**Crystals of space group P6_3/mmc that contain aluminium: calculated mean nearest-neighbour distance and density**

Calculations with TPSS in VASP provided the mean nearest-neighbour distance and density of 6 crystals of space group P6_3/mmc that contain aluminium, which are listed in the table below. The mean atomic mass in the table is not a calculated result but follows directly from the chemical formula.

```
crystal  mean nearest-neighbour distance (Å)  mean atomic mass (u)  density (g/cm³)
Al                                      2.83                    27            2.768
Al3Si                                   2.77                    27            2.894
Al3Ge                                   2.85                    38            3.781
YAlO3                                   1.94                    33            4.580
TiAlAg                                  2.67                    61            6.167
TiAlAu                                  2.66                    91            9.288
```

The density ranges from 2.768 g/cm³ for Al to 9.288 g/cm³ for TiAlAu. In general, a higher mean atomic mass goes with a higher density, although the trend is not strict. The trend does not hold for Al3Ge and YAlO3. Although the mean atomic mass of Al3Ge is higher, at 38 u compared with 33 u, its density is lower: 3.781 g/cm³ against 4.580 g/cm³. The lower density of Al3Ge despite its heavier atoms follows from its volume per atom, 16.862 Å³ compared with 11.883 Å³ for YAlO3.